The surface energy and mean nearest-neighbour distance of 11 films with (100) faces are listed in the table below. All values were calculated at the MACE-MPA-0+D3(BJ) level with MACE 0.3.16.

```
crystal          crystal structure    film  surface energy (J/m²)  mean nearest-neighbour distance (Å)
P3N5(100)                     Imm2   3.9 Å                  2.393                               1.5972
MgGeN2(100)                 Pna2_1  13.8 Å                  2.107                               1.8907
SnO2(100)                     Pbcn   9.6 Å                  1.952                               2.0292
AlIn2Cu3O6(100)               C2/m  15.2 Å                  1.502                               1.9069
HfO2(100)                   rutile  12.0 Å                  1.455                               2.0335
Al4GaAs5(100)                  I-4   4.5 Å                  1.330                               2.5682
SnSiO4(100)                P-42_1m   6.7 Å                  1.271                               1.8008
Ga5As2P3(100)                I-4m2   7.9 Å                  0.908                               2.3606
TiO2(100)                 I4_1/amd   7.6 Å                  0.822                               1.8651
Al2InSbAs2(100)               Imm2   8.4 Å                  0.685                               2.5088
Ga2O3(100)                    C2/m   6.1 Å                  0.668                               1.8781
```

Among the crystals considered, P3N5(100) has the highest surface energy, at 2.393 J/m², while the lowest surface energy, 0.668 J/m², is obtained for Ga2O3(100). No consistent trend linking the mean nearest-neighbour distance to the surface energy can be identified from the values listed. For the 3 crystals that contain gallium, the surface energy averages 0.969 J/m², against 1.523 J/m² for all other entries.